# Calculated lattice thermal conductivity at 300 K, Debye temperature and phonon-limited electron mobility at 300 K for crystals of space group R3m

I ran PBEsol calculations in Quantum ESPRESSO on 6 crystals of space group R3m, and the table below collects their lattice thermal conductivity at 300 K, Debye temperature and phonon-limited electron mobility at 300 K. Mobilities combine HSE06 bands (VASP) with GGA electron–phonon couplings (Quantum ESPRESSO). The column for mean atomic mass is derived from each formula, not computed.

```
crystal  lattice thermal conductivity at 300 K (W/(m K))  mean atomic mass (u)  elastic Debye temperature (K)  electron mobility at 300 K (cm²/(V s))
AlInO3                                             26.69                 37.96                            587                                  314.87
ScInN2                                             58.99                 46.95                            402                                  761.91
AlBAsN                                            131.83                 31.68                            705                                  391.94
AlBP2                                              61.45                 24.93                            690                                  460.01
InAlN2                                             79.21                 42.45                            524                                 1195.34
ScAlN2                                             73.87                 24.99                            593                                   33.95
```

Where the mean atomic mass is higher, the Debye temperature is usually lower. I note an exception in AlBAsN and AlBP2. The mean atomic mass is 31.68 u for AlBAsN and 24.93 u for AlBP2, and the Debye temperature is 705 K and 690 K, so the Debye temperature of AlBAsN is higher.